Calculations with PET-OMAD-S in UPET gave the volume per atom and minimum optical phonon frequency of 8 crystals that contain cadmium, which are collected in this table.

```
crystal      structure  volume per atom (Å³)  min. optical phonon at Γ (cm⁻¹)
Na6CdI8          Fm-3m                  34.8                            35.98
ZnCdHgSe3           Cm                  26.2                            29.61
CdHg2S3          I-4m2                  25.1                            24.24
KCd4P3            R-3m                  23.8                            36.72
Mg4CdS5          I-4m2                  23.0                            52.23
Zn3Cd3SeS5          Cm                  22.4                            40.03
Cd3Pd       Cu3Au type                  18.0                           106.74
BeCdNCl           P3m1                  17.2                           -85.34
```

The minimum optical phonon frequencies did not follow the volumes per atom in any clear way. The largest volume per atom in the table, 34.8 Å³, was found for Na6CdI8. The smallest, 17.2 Å³, was found for BeCdNCl. In the table of phonon frequencies, a negative value was used to record an imaginary frequency, which showed that the structure in this form was not stable.